Table of effective electron mass, shear modulus, effective hole mass and Debye temperature for crystals of space group Cm

We calculated the effective electron mass, shear modulus, effective hole mass and Debye temperature of 8 crystals of space group Cm with PBEsol, using VASP, and collected the results in this table.

```
crystal         electron mass (mₑ)  shear modulus (GPa)  hole mass (mₑ)  elastic Debye temperature (K)
MgCd2Te2Se                    0.10                 13.7           0.237                          173.6
Al2GaCd3As3Se3                0.06                 26.4           0.153                          259.4
AlGaInAs3                     0.04                 35.5           0.093                          306.2
Ga3SbAsP                      0.04                 41.0           0.074                          325.8
AlGa2As2P                     0.09                 44.5           0.176                          376.4
Si9Ge2Sn                      0.26                 55.2           0.174                          483.0
Mg3ZnO4                       0.31                 43.5           2.153                          514.1
ScAlGaInO6                    0.34                 64.5           2.093                          527.7
```

- At 2.153 mₑ, the effective hole mass of Mg3ZnO4 is the largest effective hole mass here. The smallest effective hole mass is that of Ga3SbAsP, at 0.074 mₑ.
- There is a general tendency here: the effective electron mass is mostly larger where the effective hole mass is larger.
- MgCd2Te2Se doesn't follow this tendency: its effective hole mass is larger than that of Si9Ge2Sn (0.237 mₑ against 0.174 mₑ), yet its effective electron mass is smaller (0.10 mₑ against 0.26 mₑ).
- For the 4 crystals that contain arsenic, the mean effective hole mass comes to 0.124 mₑ. The remaining crystals average 1.164 mₑ.
- Although the effective hole mass of AlGa2As2P (0.176 mₑ) is close to that of Si9Ge2Sn (0.174 mₑ), the effective electron mass is quite different: 0.09 mₑ for AlGa2As2P and 0.26 mₑ for Si9Ge2Sn.

Calculations like these don't show whether all of these crystals can actually be made, and some of them exist only on paper.